The elastic constant C44, elastic constant C12 and minimum direct gap shown here were calculated for 8 crystals that contain silver with VASP at the r2SCAN level.

| crystal | structure | C44 (GPa) | C12 (GPa) | minimum direct gap (eV) |
|---|---|---|---|---|
| BeAg2SnS4 | I-42m | 26 | 60 | 0.80 |
| Al2AgAsSe2 | I-4m2 | 24 | 29 | 1.41 |
| AgGaS2 | I-42d | 24 | 60 | 1.54 |
| Ga2CuAgO4 | P-6m2 | 21 | 94 | 1.48 |
| ScAgO2 | R-3m | 11 | 69 | 3.23 |
| AgI | rock salt | 11 | 30 | 3.02 |
| LaAgO2 | R-3m | 8 | 64 | 3.45 |
| AgBr | rock salt | 7 | 36 | 3.18 |

A larger minimum direct gap tends to come with a lower elastic constant C44. Compare AgGaS2 and Ga2CuAgO4. With 1.54 eV, the minimum direct gap of AgGaS2 is larger than the 1.48 eV of Ga2CuAgO4, yet its elastic constant C44, 24 GPa, is higher than 21 GPa.

Calculations of this kind do not show whether all of these crystals can be made. Some exist only on paper.